Calculations with r2SCANh in VASP give the mean nearest-neighbour distance, density and band gap of the 10 crystals of three elements listed in the table below. One column stands apart: the mean atomic mass is fixed by the formula and is not a result of the calculations.

| crystal | structure | mean nearest-neighbour distance (Å) | density (g/cm³) | band gap (eV) | mean atomic mass (u) |
|---|---|---|---|---|---|
| MgMoN2 | P6_3/mmc | 2.12 | 6.44 | 1.3 | 37.1 |
| AgBS2 | I-42d | 2.10 | 4.73 | 3.0 | 45.7 |
| Mg4Se3S | P-43m | 2.50 | 3.02 | 4.0 | 45.8 |
| Ga3As2P | I-4m2 | 2.41 | 4.96 | 1.9 | 65.0 |
| HfZnN2 | R-3m | 2.21 | 10.24 | 2.6 | 68.0 |
| Ga3SbAs2 | I-4m2 | 2.50 | 5.42 | 0.9 | 80.1 |
| Mg3ZnTe4 | P-43m | 2.72 | 4.17 | 2.9 | 81.1 |
| GaAgSe2 | I-42d | 2.47 | 5.62 | 1.4 | 83.9 |
| In2AsP | P-4m2 | 2.58 | 5.19 | 1.0 | 83.9 |
| Mg3HgTe4 | P-43m | 2.80 | 4.80 | 2.0 | 98.0 |

A higher mean atomic mass mostly goes together with a larger mean nearest-neighbour distance in this table, although some crystals depart from this. The tendency does not hold for HfZnN2 and Mg4Se3S. Here the crystal with the higher mean atomic mass, HfZnN2 (68.0 u against 45.8 u), has the smaller mean nearest-neighbour distance: 2.21 Å against 2.50 Å.